# Films with (010) faces: surface energy and mean nearest-neighbour distance

Here we compare 11 films with (010) faces by their surface energy and mean nearest-neighbour distance. Every value comes from a SevenNet-l3i5 calculation in SevenNet.

```
crystal	crystal structure	film	surface energy (J/m²)	mean nearest-neighbour distance (Å)
Ca4TeCI2(010)	C2/m	8.3 Å	0.4	2.70
Y2ScInN4(010)	C2/m	6.7 Å	1.8	2.15
Ta2AsP(010)	Imm2	5.1 Å	2.1	2.51
TiSi(010)	Cmmm	8.4 Å	1.2	2.64
Ta2O5(010)	Pmmn	13.0 Å	0.7	1.93
TiNbO4(010)	Cmmm	3.4 Å	0.9	1.97
TaWSi3Ge(010)	Amm2	4.6 Å	1.1	2.59
TiO2(010)	Pbca	13.8 Å	0.8	1.87
TaNbO5(010)	Cm	7.7 Å	0.6	1.88
Nb2AsP(010)	Imm2	6.8 Å	2.2	2.50
Hg3TeSe2(010)	Imm2	6.8 Å	0.2	2.69
```

Knowing the surface energy of a crystal here tells us little about its mean nearest-neighbour distance. The mean nearest-neighbour distance ranges from 1.87 Å for TiO2(010) up to 2.70 Å for Ca4TeCI2(010).